The table below lists maximum gap near the Fermi level and change in volume per atom for 15 point defects in crystals that contain sulfur. All values were calculated at the PBE+D3(BJ) level with the unnamed code.

| crystal | crystal structure | defect | max. gap near the Fermi level (eV) | change in volume (%) |
|---|---|---|---|---|
| SiS2 | P2_1/c | B-doped, cell of 36 atoms | 2.662 | -1.916 |
| Al2SeS | P-6m2 | I-doped, cell of 72 atoms | 1.067 | 0.726 |
| W2Se3S | Cm | 25% Nb | 0.789 | 0.312 |
| BiSb3Te3S3 | R3m | Pb-doped, cell of 30 atoms | 0.729 | 0.404 |
| WS2 | R3m | 12.5% Sb | 0.713 | 2.658 |
| WMoS4 | P-6m2 | 25% V | 0.693 | -1.144 |
| HfSnS4 | P-3m1 | 11.1% Sb | 0.569 | 0.420 |
| PtSnSeS3 | P3m1 | 11.1% Sb, −0.8% biaxial strain in the (0001) plane | 0.568 | 0.177 |
| W2Mo2Se7S | Cm | I-doped, cell of 24 atoms | 0.548 | 1.610 |
| ZrSeS | C2/m | 8.33% N | 0.520 | -1.317 |
| Mo4Te3Se2S3 | Cm | I-doped, cell of 24 atoms | 0.514 | -0.297 |
| W4Te3S5 | Cm | V-doped, cell of 24 atoms | 0.510 | -0.940 |
| Al8Se7S | Cm | Pb-doped, cell of 32 atoms | 0.463 | 1.231 |
| MoS2 | P6_3/mmc | Br-doped, +0.75% biaxial strain in the (0001) plane, cell of 24 atoms | 0.443 | 0.807 |
| W3MoS8 | Pmm2 | N-doped, cell of 24 atoms | 0.222 | -1.304 |

No clear relation between the maximum gap near the Fermi level and the change in volume per atom is apparent in this table. The largest maximum gap near the Fermi level in the table belongs to B-doped SiS2 (2.662 eV), the smallest to N-doped W3MoS8 (0.222 eV).